# Crystals of space group P3m1 that contain oxygen: density and mean nearest-neighbour distance

The table below lists the density and mean nearest-neighbour distance of 10 crystals of space group P3m1 that contain oxygen, calculated with PET-MAD-S 1.6 in UPET.

| crystal | density (g/cm³) | mean nearest-neighbour distance (Å) |
|---|---|---|
| Zn2CdHg3O6 | 8.621 | 2.0711 |
| LiLaHf3PbO9 | 8.153 | 2.0781 |
| GaCdCuO3 | 7.376 | 2.0986 |
| CaLiLaHf3O9 | 6.927 | 2.0707 |
| Lu2YSc3O9 | 6.632 | 2.1677 |
| WMoTeO9 | 5.609 | 1.8906 |
| MgZn5O6 | 5.244 | 1.9689 |
| MgZn3O4 | 5.004 | 1.9687 |
| CaZnO2 | 3.930 | 2.0299 |
| Hf3SnO8 | 3.657 | 1.9293 |

- The highest density belongs to Zn2CdHg3O6, at 8.621 g/cm³. The lowest belongs to Hf3SnO8, at 3.657 g/cm³.
- The density and the mean nearest-neighbour distance broadly follow each other in this table: where one is higher, the other is mostly larger.
- Against the tendency, the mean nearest-neighbour distance of Zn2CdHg3O6 is smaller than that of Lu2YSc3O9 (2.0711 Å against 2.1677 Å), even though Zn2CdHg3O6 has the higher density (8.621 g/cm³ against 6.632 g/cm³).